For 8 crystals of four elements, I calculated the effective hole mass and volume per atom with PBE as implemented in the unnamed code. The results are collected in the following table.

| crystal | hole mass (mₑ) | volume per atom (Å³) |
|---|---|---|
| GaCuSiO4 (Cc) | 3.4 | 11.82 |
| NaLiAl2O4 (C222_1) | 2.8 | 11.91 |
| LiGaAsCl (I2_12_12_1) | 0.8 | 23.61 |
| K2ZnSiSe4 (I-4) | 0.8 | 29.16 |
| Mg7HgSe2S6 (Cm) | 0.7 | 24.45 |
| MgZnCd2S4 (Amm2) | 0.5 | 24.91 |
| Sc3AlGaN5 (Cmcm) | 0.3 | 10.69 |
| Zn3Cd2Se2S3 (Cm) | 0.3 | 23.71 |

I could not identify a clear trend linking the effective hole masses to the volumes per atom in this set. The volume per atom ranges from 10.69 Å³ for Sc3AlGaN5 to 29.16 Å³ for K2ZnSiSe4. The mean volume per atom is 25.93 Å³ among the 3 crystals that contain zinc and 16.50 Å³ among the others.